Below, 13 films with (111) faces are listed together with their surface energy and mean nearest-neighbour distance. All values were computed in UPET 0.3.1 with PET-OMat-S.

| crystal | crystal structure | film | surface energy (J/m²) | mean nearest-neighbour distance (Å) |
|---|---|---|---|---|
| Ag(111) | fcc | 7.2 Å | 0.72 | 2.925 |
| Rb2S(111) | antifluorite | 18.1 Å | 0.14 | 3.395 |
| CdPt3(111) | Cu3Au type | 6.9 Å | 1.20 | 2.802 |
| MnPt3(111) | Cu3Au type | 9.1 Å | 1.57 | 2.734 |
| Be2B(111) | antifluorite | 10.6 Å | 1.48 | 1.948 |
| Ba2Si(111) | antifluorite | 9.3 Å | 0.27 | 3.503 |
| Ga2Au(111) | antifluorite | 10.7 Å | 0.51 | 2.660 |
| TaCo3(111) | Cu3Au type | 4.1 Å | 2.35 | 2.473 |
| Fe3Pt(111) | Cu3Au type | 8.6 Å | 1.96 | 2.597 |
| NiSi2(111) | fluorite | 6.2 Å | 1.14 | 2.331 |
| Ba(111) | fcc | 10.7 Å | 0.19 | 4.458 |
| GaFe3(111) | Cu3Au type | 8.4 Å | 1.81 | 2.526 |
| Pd(111) | fcc | 11.2 Å | 1.27 | 2.782 |

No crystal in the table exceeds the surface energy of TaCo3(111) (2.35 J/m²), and none falls below that of Rb2S(111) (0.14 J/m²). Surface energy and mean nearest-neighbour distance are negatively correlated in this set: crystals whose surface energy is higher mostly have a smaller mean nearest-neighbour distance. Compared with NiSi2(111), MnPt3(111) combines a higher surface energy (1.57 J/m² versus 1.14 J/m²) with a larger mean nearest-neighbour distance (2.734 Å versus 2.331 Å), contrary to the tendency stated above. The comparison of CdPt3(111) with Ga2Au(111) also departs from the trend. Although the surface energy of CdPt3(111) is higher (1.20 J/m² compared with 0.51 J/m²), its mean nearest-neighbour distance of 2.802 Å is larger than the 2.660 Å found for Ga2Au(111).